Notes on bulk modulus, shear modulus and density of crystals of two elements

The table below lists the bulk modulus, shear modulus and density of 10 crystals of two elements, which I calculated with rev-vdW-DF2 in VASP.

```
crystal,bulk modulus (GPa),shear modulus (GPa),density (g/cm³)
Zn3Mo (Cu3Au type),143.2,77.94,8.55
NiPd3 (Cu3Au type),185.9,61.04,11.22
SnS (rock salt),57.5,32.28,5.10
TiSe2 (P6_3mc),36.1,20.14,5.21
SnSe (Cmcm),36.0,19.17,6.13
CuTe (NiAs type),79.2,18.91,7.72
GeS2 (P4_2/nmc),32.5,18.31,3.41
Sb2Te5 (C2/m),15.5,9.07,5.93
HgI (I4/mmm),20.0,7.39,7.67
SO2 (Aea2),10.1,5.46,2.05
```

- The density ranges from 2.05 g/cm³ for SO2 to 11.22 g/cm³ for NiPd3.
- Sorting by bulk modulus roughly sorts by density too, since higher bulk moduli tend to come with higher densities.
- I note SnS against HgI as an exception: the bulk modulus is 57.5 GPa vs. 20.0 GPa, so the bulk modulus of SnS is higher, while its density, 5.10 g/cm³, is lower than the 7.67 g/cm³ I get for HgI.
- Mean density: 3.52 g/cm³ for the 3 crystals that contain sulfur, 7.49 g/cm³ for the others.